For 8 crystals of space group Pmn2_1 that contain nitrogen, the maximum zone-centre phonon frequency without LO shift, volume per atom, lattice parameter c and shear modulus were calculated with PET-OMAD-S, using UPET 0.3.1. The results are collected in the table that follows.

```
crystal    max. phonon at Γ, no LO shift (cm⁻¹)  volume per atom (Å³)  c (Å)  shear modulus (GPa)
TiNbN                                       575                 12.57   4.82                  101
Al2PN                                       621                 14.57   5.51                   54
HfTiN                                       565                 13.50   4.98                  110
ZrTiN                                       580                 13.86   5.12                  120
HfMoN                                       586                 13.20   4.92                  112
TiMoN                                       600                 11.73   4.71                  121
Hf2TiNbN4                                   663                 10.64   5.25                  142
B2PN                                        995                  8.52   4.69                  182
```

The spread in volume per atom is bounded by B2PN, at 8.52 Å³, and Al2PN, at 14.57 Å³. A higher shear modulus usually goes along with a smaller volume per atom, although the pattern is not strict. The trend fails for ZrTiN against TiNbN: ZrTiN leads in shear modulus (120 GPa against 101 GPa), but its volume per atom is larger (13.86 Å³ against 12.57 Å³).